In this section we look at 11 point defects in crystals that contain magnesium, whose outward shift of the neighbours, density of states near the Fermi level and maximum shift of a host atom were calculated with PBEsol in Quantum ESPRESSO 7.5 and are given in the table below.

| crystal | crystal structure | defect | mean outward shift of neighbours (Å) | DOS within 0.4 eV of the Fermi level (states/eV per atom) | max. shift of a host atom (Å) |
|---|---|---|---|---|---|
| Mg6AgAu | P4/mmm | Mg-on-Au antisite, cell of 32 atoms | 0.087 | 0.36 | 0.1 |
| MgTi2O4 | spinel | Ti vacancy, cell of 27 atoms | 0.156 | 0.47 | 0.2 |
| MgMn4O8 | R-3m | Mn vacancy (site 2 of 2), cell of 25 atoms | 0.081 | 0.37 | 0.1 |
| Ba2Mg | I4/mcm | Ba vacancy, cell of 23 atoms | −0.045 | 1.45 | 0.5 |
| MgCdAg2 | Heusler | Cd-on-Mg antisite, cell of 32 atoms | 0.009 | 0.27 | 0.0 |
| MgSc | R-3m | Mg vacancy, cell of 31 atoms | −0.018 | 1.17 | 0.0 |
| LaMgNi4 | F-43m | La vacancy, cell of 23 atoms | −0.159 | 0.97 | 0.7 |
| CaLi4MgSi2 | R3m | Mg vacancy, cell of 31 atoms | −0.165 | 0.27 | 1.3 |
| LiMgSb | half-Heusler | Li vacancy, cell of 23 atoms | −0.209 | 0.28 | 0.5 |
| Mg2Au3 | P-3m1 | Mg vacancy, cell of 29 atoms | −0.057 | 0.31 | 0.4 |
| MgAg | R-3m | Ag vacancy, cell of 31 atoms | −0.010 | 0.33 | 0.1 |

The density of states near the Fermi level does not appear to follow the outward shift of the neighbours in any clear way across this table.